For 18 crystals that contain sulfur I have put together the density and mean nearest-neighbour distance below. None of these numbers are measured. They come from PBEsol+D3 calculations run in SIESTA. I should add that the mean atomic mass was not calculated in the runs. You get it from the formula alone.

```
crystal     structure  density (g/cm³)  mean atomic mass (u)  mean nearest-neighbour distance (Å)
NaLiS2           P3m1             2.12                 23.51                                 2.44
Zn2SeS             Cm             4.87                 60.45                                 2.34
Li2CuAgS2       P-4m2             4.52                 41.57                                 2.43
Zn4S3O             Cm             4.55                 46.71                                 2.14
Sb4Se5S            Cm             5.94                 91.40                                 2.80
LiCuS        P4_2/mmc             4.20                 34.18                                 2.36
In4TeSe2S        P3m1             5.50                 97.11                                 2.67
KHS            P2_1/m             1.84                 24.06                                 1.88
Al2Ga2Se3S       P3m1             4.10                 57.80                                 2.43
ZnS          wurtzite             4.32                 48.72                                 2.30
Cd2SeS          P-4m2             5.39                 83.96                                 2.54
Zn2SeS           P3m1             4.83                 60.45                                 2.36
Al4Se3S           R3m             3.30                 47.11                                 2.43
Sb4SeS5            Cm             5.12                 72.63                                 2.73
In2SeS         Pmn2_1             5.89                 85.17                                 2.59
Cd2TeS          P-4m2             5.60                 96.12                                 2.60
Mg2SeS           P3m1             2.73                 39.91                                 2.49
CdCu2SnS4       I-42m             4.92                 60.81                                 2.33
```

As a rough guide, the crystals whose density is higher are mostly also the ones whose mean atomic mass is higher. An example that does not fit is Li2CuAgS2, whose density of 4.52 g/cm³ is higher than the 4.10 g/cm³ of Al2Ga2Se3S, while its mean atomic mass, at 41.57 u, is lower than the 57.80 u of Al2Ga2Se3S. Al2Ga2Se3S has the heavier atoms, yet it is the less dense of the two. That is because its volume per atom is larger: 23.40 Å³ for Al2Ga2Se3S compared with 15.27 Å³ for Li2CuAgS2. Since density is mean atomic mass divided by volume per atom, this is enough to account for it. Of the crystals in the table, Sb4Se5S has the highest density (5.94 g/cm³) and KHS the lowest density (1.84 g/cm³).